**Calculated density of states near the Fermi level and net spin moment per atom of films that contain iron**

Below are 12 films that contain iron with their density of states near the Fermi level and net spin moment per atom. The values come from calculations with r2SCAN, run in the unnamed code. All calculations start from structures relaxed with PBE.

```
crystal         crystal structure                    film  DOS within 0.2 eV of the Fermi level (states/eV per atom)  net moment per atom (μB)
FeCo3B2(110)                 Fmm2                   3.6 Å                                                       0.41                     1.151
Fe3Co2B5(010)                   –  7 Å, Co at the surface                                                       0.48                     0.764
TiFeB2(100)                Pmn2_1                   4.5 Å                                                       0.51                     0.436
FeB(010)                     Pnma                   8.8 Å                                                       0.53                     0.981
FeHgPt2(110)               P4/mmm                   6.1 Å                                                       0.61                     0.985
FeNi(101)                  P4/mmm                  16.5 Å                                                       0.69                     1.796
Fe2Ni9Pt(0001)              P-3m1                  18.6 Å                                                       0.70                     1.123
Fe3Ge(111)             Cu3Au type                  10.5 Å                                                       0.72                     1.938
Fe2CoPt(010)                 Immm                   4.3 Å                                                       0.75                     2.157
MnFe2Co(010)                 Imm2                   6.0 Å                                                       0.83                     2.778
MnFe6(100)                   C2/m                  10.1 Å                                                       0.87                     2.850
MnFe3(010)                   Cmmm                   4.0 Å                                                       1.33                     2.744
```

- At 1.33 states/eV per atom, the density of states near the Fermi level of MnFe3(010) is the highest here. The density of states near the Fermi level of FeCo3B2(110), 0.41 states/eV per atom, is the lowest.
- A larger net spin moment per atom goes with a higher density of states near the Fermi level in most cases here.
- This does not hold for FeCo3B2(110) and FeB(010). FeCo3B2(110) has the larger net spin moment per atom of the two, 1.151 μB against 0.981 μB. Its density of states near the Fermi level of 0.41 states/eV per atom is lower than the 0.53 states/eV per atom of FeB(010).
- Of these crystals, 3 contain manganese. Their mean density of states near the Fermi level is 1.01 states/eV per atom, against 0.60 states/eV per atom for the others.